**Films with (001) faces that contain oxygen: mean nearest-neighbour distance and ionisation energy**

Here are 8 films with (001) faces that contain oxygen, with their mean nearest-neighbour distance and ionisation energy as calculated with LDA using CP2K 2026.2.

```
crystal        crystal structure                     film  mean nearest-neighbour distance (Å)  ionisation energy (eV)
MgZnCdO3(001)                  –   9 Å, Cd at the surface                                 2.09                     4.8
CaMoO4(001)               I4_1/a                   11.3 Å                                 1.87                     7.7
Ti3SeO5(001)                   –  14 Å, Se at the surface                                 1.88                     6.7
Ga2O3(001)                  C2/m                   11.4 Å                                 1.84                     7.2
TiO2(001)               I4_1/amd                    4.9 Å                                 1.90                     6.3
GeO2(001)                 rutile                    5.8 Å                                 1.77                     8.3
Ti2SO3(001)                    –    9 Å, S at the surface                                 1.89                     7.2
Ti3SO5(001)                    –   14 Å, S at the surface                                 1.86                     7.2
```

GeO2(001) tops the list for ionisation energy with 8.3 eV, while MgZnCdO3(001) comes last with 4.8 eV. By and large, the higher the ionisation energy, the smaller the mean nearest-neighbour distance. Not every pair fits. With an ionisation energy of 7.7 eV, CaMoO4(001) is ahead of Ga2O3(001) at 7.2 eV, but its mean nearest-neighbour distance of 1.87 Å is larger than the 1.84 Å of Ga2O3(001).